Debye temperature, Young's modulus, density and bulk modulus of crystals of space group Amm2

The table below lists the Debye temperature, Young's modulus, density and bulk modulus of 9 crystals of space group Amm2, calculated with MACE-MPA-0 in MACE 0.3.16.

| crystal | elastic Debye temperature (K) | Young's modulus (GPa) | density (g/cm³) | bulk modulus (GPa) |
|---|---|---|---|---|
| ScNb2VB4 | 725.87 | 365.6 | 6.089 | 247.6 |
| Ti2Ta2AlRu5 | 396.37 | 250.6 | 11.048 | 245.1 |
| TaNbW | 268.04 | 171.3 | 14.473 | 239.0 |
| Al3CoNiCu | 440.79 | 144.5 | 5.803 | 136.9 |
| Ga12CoIr3 | 307.90 | 131.7 | 8.770 | 112.3 |
| K2TaVO6 | 429.34 | 122.5 | 5.222 | 88.1 |
| Ga2In2SbP3 | 273.55 | 72.4 | 4.699 | 62.1 |
| Al2In4B2SbAs7 | 243.35 | 59.8 | 5.002 | 60.3 |
| AlCd2AgTe4 | 152.96 | 31.3 | 5.246 | 35.4 |

The crystals TaNbW and Ga2In2SbP3 mark the two ends of the range in density, with 14.473 g/cm³ and 4.699 g/cm³, respectively. In general, the density is higher where the Young's modulus is higher. Against this tendency, ScNb2VB4 has a higher Young's modulus than TaNbW (365.6 GPa and 171.3 GPa) but a lower density (6.089 g/cm³ and 14.473 g/cm³).